# Mean nearest-neighbour distance and surface energy of films that contain phosphorus

This update covers 9 films that contain phosphorus, with the mean nearest-neighbour distance and surface energy of each calculated with SevenNet-0 in SevenNet.

```json
[
  {"crystal": "AlGaPN(11-20)", "crystal structure": "P3m1", "film": "7.1 Å", "mean nearest-neighbour distance (Å)": 1.981, "surface energy (J/m²)": 0.43},
  {"crystal": "ZnSiP2(110)", "crystal structure": "I-42d", "film": "13.4 Å", "mean nearest-neighbour distance (Å)": 2.269, "surface energy (J/m²)": 0.63},
  {"crystal": "CdSiP2(11-20)", "crystal structure": "R3m", "film": "7.8 Å", "mean nearest-neighbour distance (Å)": 2.280, "surface energy (J/m²)": 0.17},
  {"crystal": "Al2GaInP4(11-20)", "crystal structure": "P3m1", "film": "7.8 Å", "mean nearest-neighbour distance (Å)": 2.367, "surface energy (J/m²)": 0.62},
  {"crystal": "Al5As3P2(11-20)", "crystal structure": "R3m", "film": "4.0 Å", "mean nearest-neighbour distance (Å)": 2.372, "surface energy (J/m²)": 0.52},
  {"crystal": "GdPd2P2(100)", "crystal structure": "I4/mmm", "film": "6.2 Å", "mean nearest-neighbour distance (Å)": 2.483, "surface energy (J/m²)": 0.83},
  {"crystal": "NbP(110)", "crystal structure": "I4_1md", "film": "4.7 Å", "mean nearest-neighbour distance (Å)": 2.496, "surface energy (J/m²)": 1.61},
  {"crystal": "ZrMoP(10-10)", "crystal structure": "P-62m", "film": "17.9 Å", "mean nearest-neighbour distance (Å)": 2.570, "surface energy (J/m²)": 1.85},
  {"crystal": "CaAgP(10-10)", "crystal structure": "P-62m", "film": "12.2 Å", "mean nearest-neighbour distance (Å)": 2.697, "surface energy (J/m²)": 0.78}
]
```

None of the other crystals reaches the mean nearest-neighbour distance of CaAgP(10-10), which is 2.697 Å, and none goes below that of AlGaPN(11-20), which is 1.981 Å. Where the mean nearest-neighbour distance is larger, the surface energy is usually higher too. Compare Al5As3P2(11-20) with ZnSiP2(110). The mean nearest-neighbour distance is larger for Al5As3P2(11-20) (2.372 Å against 2.269 Å), but the surface energy of Al5As3P2(11-20) is lower (0.52 J/m² against 0.63 J/m²). Compare GdPd2P2(100) and NbP(110). Their mean nearest-neighbour distance values, 2.483 Å and 2.496 Å, are nearly equal, whereas their surface energy values, 0.83 J/m² and 1.61 J/m², are clearly apart.